Below are rev-vdW-DF2 results for 13 films that contain nitrogen. The calculations were run in CP2K 2026.2 and give the density of states near the Fermi level and work function of each crystal. All calculations start from structures that r2SCAN had already relaxed.

| crystal | crystal structure | film | DOS within 0.2 eV of the Fermi level (states/eV per atom) | work function (eV) |
|---|---|---|---|---|
| ZrHf5N6(100) | C2/m | 20.3 Å | 0.311 | 2.59 |
| HfTi4N4(001) | I4/m | 6.3 Å | 0.410 | 2.96 |
| Ta2CN(110) | Cmc2_1 | 4.1 Å | 0.701 | 3.31 |
| Hf3N2(11-20) | R-3m | 11.2 Å | 0.446 | 3.36 |
| Ti3CN2(010) | Cmmm | 6.4 Å | 0.280 | 3.68 |
| HfN(10-10) | NiAs type | 8.1 Å | 0.350 | 3.80 |
| HfTi3N2(010) | Amm2 | 3.5 Å | 0.839 | 3.84 |
| Zr2AsN(110) | P4/mmm | 10.1 Å | 0.463 | 4.04 |
| TaNbCN(11-20) | P3m1 | 7.4 Å | 0.630 | 4.52 |
| ScBN2(001) | C2/m | 14.6 Å | 0.116 | 4.56 |
| WMoN2(11-20) | P-6m2 | 5.7 Å | 0.421 | 4.68 |
| TaWN2(11-20) | P-6m2 | 8.7 Å | 0.339 | 4.78 |
| Ta5NbN6(10-10) | P-62m | 4.5 Å | 0.992 | 4.83 |

Of all crystals listed, Ta5NbN6(10-10) has the highest density of states near the Fermi level (0.992 states/eV per atom). ScBN2(001) has the lowest density of states near the Fermi level (0.116 states/eV per atom). Within this set, the density of states near the Fermi level does not follow the work function in any evident way.